Below: effective electron mass, volume per atom and minimum direct gap for 12 crystals that contain lithium, as calculated with LAK in VASP. The mean atomic mass was added from the formula and did not come from the calculations.

\begin{tabular}{lrrrr}
\hline
crystal & electron mass (mₑ) & volume per atom (Å³) & minimum direct gap (eV) & mean atomic mass (u) \\
\hline
LiAlSe2 (R3m) & 0.224 & 23.55 & 1.501 & 48 \\
LiGaO2 (P4/mmm) & 0.214 & 8.53 & 1.993 & 27 \\
Li2PdO2 (Immm) & 0.974 & 10.72 & 2.220 & 30 \\
LiAlS2 (R3m) & 0.305 & 19.87 & 2.434 & 25 \\
Li2TaNbO6 (Fm-3m) & 0.454 & 12.37 & 2.554 & 38 \\
Li4BrN (R-3m) & 0.428 & 13.82 & 2.637 & 20 \\
Li3SbS4 (I-43m) & 1.350 & 20.93 & 2.711 & 34 \\
SrLiZrNbO6 (F-43m) & 0.539 & 13.50 & 2.984 & 37 \\
LiLaHfTiO6 (F-43m) & 0.712 & 12.74 & 3.061 & 47 \\
Li5PS4Cl2 (Amm2) & 1.162 & 18.59 & 3.535 & 22 \\
Li4ZrTiSi2O10 (P4mm) & 2.479 & 10.66 & 3.983 & 21 \\
Li8HfO6 (R-3) & 1.586 & 8.86 & 6.538 & 22 \\
\hline
\end{tabular}

The table showed a tendency for the effective electron mass to be larger in crystals whose minimum direct gap was larger. Against this tendency, the effective electron mass of Li4BrN (0.428 mₑ) was smaller than that of Li2PdO2 (0.974 mₑ), even though Li4BrN had the larger minimum direct gap (2.637 eV against 2.220 eV). At the top of the range for effective electron mass stood Li4ZrTiSi2O10 with 2.479 mₑ, and at the bottom stood LiGaO2 with 0.214 mₑ.